Below are 8 crystals that contain gold. The Young's modulus and elastic constant C11 shown for them are PET-OMat-S results from UPET 0.3.1.

| crystal | structure | Young's modulus (GPa) | C11 (GPa) |
|---|---|---|---|
| LaZnAuBi2 | P3m1 | 44.6 | 74.02 |
| La2MgAu2Sn | P3m1 | 40.3 | 87.26 |
| K2FeAuH6 | P4/mmm | 61.5 | 104.81 |
| Au2Bi | cubic Laves | 74.2 | 134.94 |
| AuIrS2 | R-3m | 96.0 | 155.28 |
| HfAlAu | half-Heusler | 131.6 | 183.02 |
| Co3Au5 | P4mm | 76.9 | 190.33 |
| Sr2CrAuO4 | P4/mmm | 119.7 | 246.07 |

Sr2CrAuO4 has the highest elastic constant C11 here, 246.07 GPa. LaZnAuBi2 has the lowest, 74.02 GPa. Now compare the Young's modulus with the elastic constant C11. Crystals whose Young's modulus is higher mostly have a higher elastic constant C11 too. This is a tendency, not a strict rule. Compare LaZnAuBi2 with La2MgAu2Sn. The Young's modulus is 44.6 GPa for LaZnAuBi2 and 40.3 GPa for La2MgAu2Sn. The elastic constant C11 is 74.02 GPa for LaZnAuBi2 and 87.26 GPa for La2MgAu2Sn. So here the trend breaks, since the elastic constant C11 of LaZnAuBi2 is lower.